The elastic constant C44, longitudinal speed of sound, formation energy and elastic constant C12 of crystals that contain hafnium

The table summarizes MACE-MPA-0 results from MACE for the elastic constant C44, longitudinal speed of sound, formation energy and elastic constant C12 of 9 crystals that contain hafnium.

```
crystal     structure  C44 (GPa)  longitudinal speed of sound (km/s)  formation energy (eV/atom)  C12 (GPa)
HfAl2GeO6      P4/mmm      99.33                                 7.2                     -2.4993     158.18
HfNb5N6         P-6m2     181.45                                 8.0                     -1.2202     191.95
Zr2HfS6         P-3m1      28.62                                 5.4                     -1.3396      50.18
HfRuN            P3m1      39.57                                 4.1                     -0.5994      96.18
Hf2SiN4        spinel     158.86                                 7.1                     -1.3566     168.07
ZrHf2Cr2N5        R3m     126.15                                 6.2                     -1.2270     163.90
HfSi4C5           I-4     114.57                                 7.7                     -0.0857     127.34
Hf2TaNbC4      P4/mmm     188.73                                 7.1                     -0.8364     212.01
Hf2Nb3C5         R-3m     206.31                                 7.5                     -0.7638     169.42
```

Within this table, the elastic constant C44 and the formation energy show no clear relation to each other. The formation energy spans from -2.4993 eV/atom for HfAl2GeO6 up to -0.0857 eV/atom for HfSi4C5.